For 17 elemental crystals I computed the density of states near the Fermi level and Fermi velocity with PW91. The calculations were carried out in FLEUR MaX-R8.1, and the table summarizes the results. The crystal structures were relaxed beforehand with PBEsol.

| crystal | DOS within 0.2 eV of the Fermi level (states/eV per atom) | mean Fermi velocity (×10⁵ m/s) |
|---|---|---|
| Ag (fcc) | 0.262 | 14.3 |
| Si (I4_1/amd) | 0.352 | 12.6 |
| Co (P6_3/mmc) | 0.883 | 3.3 |
| Cu (fcc) | 0.295 | 11.0 |
| Si (Pm-3m) | 0.427 | 13.1 |
| Ni (fcc) | 1.582 | 3.0 |
| Tl (hcp) | 0.426 | 11.3 |
| Cu (hcp) | 0.320 | 10.0 |
| Ni (P6_3/mmc) | 1.702 | 2.2 |
| Pb (hcp) | 0.573 | 10.4 |
| Ta (P6/mmm) | 1.054 | 4.5 |
| Nb (fcc) | 1.498 | 5.2 |
| Sc (hcp) | 1.922 | 2.4 |
| Pt (fcc) | 1.783 | 4.4 |
| Ga (Cmce) | 0.205 | 7.6 |
| Co (bcc) | 1.426 | 3.3 |
| Pd (bcc) | 1.243 | 4.9 |

The Fermi velocity and the density of states near the Fermi level broadly run against each other in this table. A higher Fermi velocity usually comes with a lower density of states near the Fermi level. The trend breaks down for Si (Pm-3m) relative to Ga. Its Fermi velocity is higher, at 13.1 ×10⁵ m/s against 7.6 ×10⁵ m/s, but its density of states near the Fermi level is higher, at 0.427 states/eV per atom against 0.205 states/eV per atom. At 14.3 ×10⁵ m/s, the Fermi velocity of Ag is the highest in the table. The lowest Fermi velocity, 2.2 ×10⁵ m/s, belongs to Ni (P6_3/mmc).